This table holds the shear modulus, mean nearest-neighbour distance, density and transverse speed of sound for 13 crystals that contain cobalt. None of it is measured: the numbers were computed with MACE-MPA-0, using MACE.

<table>
<tr><th>crystal</th><th>shear modulus (GPa)</th><th>mean nearest-neighbour distance (Å)</th><th>density (g/cm³)</th><th>transverse speed of sound (km/s)</th></tr>
<tr><td>CoPd5Si2Ge (Pm)</td><td>54</td><td>2.4114</td><td>9.4</td><td>2.400</td></tr>
<tr><td>CoMoGe (P-62m)</td><td>71</td><td>2.4298</td><td>9.5</td><td>2.727</td></tr>
<tr><td>CoPt3Si8 (Pmmm)</td><td>29</td><td>2.3961</td><td>7.7</td><td>1.941</td></tr>
<tr><td>YCoNi4 (Cmmm)</td><td>70</td><td>2.4798</td><td>7.7</td><td>3.007</td></tr>
<tr><td>FeCo6 (R-3m)</td><td>70</td><td>2.4874</td><td>8.7</td><td>2.837</td></tr>
<tr><td>Al2Co (P4/mmm)</td><td>75</td><td>2.4349</td><td>4.2</td><td>4.221</td></tr>
<tr><td>CoNi6Pt (P4/mmm)</td><td>100</td><td>2.4973</td><td>10.8</td><td>3.040</td></tr>
<tr><td>Al3Co (Imm2)</td><td>33</td><td>2.4630</td><td>4.2</td><td>2.801</td></tr>
<tr><td>CoNi2Cu (R3m)</td><td>85</td><td>2.4822</td><td>8.9</td><td>3.091</td></tr>
<tr><td>Co2Ni (P4/nmm)</td><td>102</td><td>2.4808</td><td>8.9</td><td>3.376</td></tr>
<tr><td>FeCo2Ni4Au (Pmm2)</td><td>86</td><td>2.5155</td><td>10.4</td><td>2.865</td></tr>
<tr><td>CoNi2Pd (R3m)</td><td>91</td><td>2.5098</td><td>9.6</td><td>3.090</td></tr>
<tr><td>CoNiPdRuSi8 (Cm)</td><td>29</td><td>2.3411</td><td>5.3</td><td>2.337</td></tr>
</table>

- The transverse speed of sound barely differs between YCoNi4 (3.007 km/s) and CoNi6Pt (3.040 km/s). The shear modulus does: 70 GPa against 100 GPa.
- If you sort by transverse speed of sound, you will see the shear modulus climb along with it for most of the crystals, though not for every one.
- Take Al2Co (transverse speed of sound 4.221 km/s, shear modulus 75 GPa) and CoNi6Pt (transverse speed of sound 3.040 km/s, shear modulus 100 GPa). The first has the higher transverse speed of sound, but its shear modulus is lower, which goes against the trend.
- The mean shear modulus is 37 GPa among the 3 crystals that contain silicon and 78 GPa among the rest.

Whether all of these crystals can be made is not something these calculations reveal. Some of them exist only on paper.